We start from 9 crystals that contain arsenic. For each of them the table gives the band gap, transverse speed of sound and longitudinal speed of sound, calculated at the PBEsol level with VASP.

```
crystal      structure  band gap (eV)  transverse speed of sound (km/s)  longitudinal speed of sound (km/s)
CdSnAs2          P-4m2           0.00                             1.959                               3.855
Cd2Si2SbAs3         C2           0.32                             2.387                               4.436
K4Mg4SbAs3        I4mm           1.17                             2.433                               4.115
LiMnAs          P4/nmm           0.00                             2.593                               4.262
LiAsSe2         P4/mmm           0.00                             2.601                               4.668
Sr2NiCuAs2       P-6m2           0.00                             2.666                               4.650
NaLi2As        Heusler           1.05                             3.072                               5.015
BeAl2SiAs4       I-42m           1.05                             3.458                               5.958
B4As3P           P-43m           1.06                             5.342                               8.319
```

In most cases, the crystal with the higher longitudinal speed of sound also has the higher transverse speed of sound. Compare Cd2Si2SbAs3 with K4Mg4SbAs3. Although Cd2Si2SbAs3 has the higher longitudinal speed of sound of the two (4.436 km/s against 4.115 km/s), its transverse speed of sound of 2.387 km/s is lower than the 2.433 km/s of K4Mg4SbAs3. The transverse speed of sound ranges from 1.959 km/s for CdSnAs2 to 5.342 km/s for B4As3P. It is common for PBEsol to give band gaps below the measured values.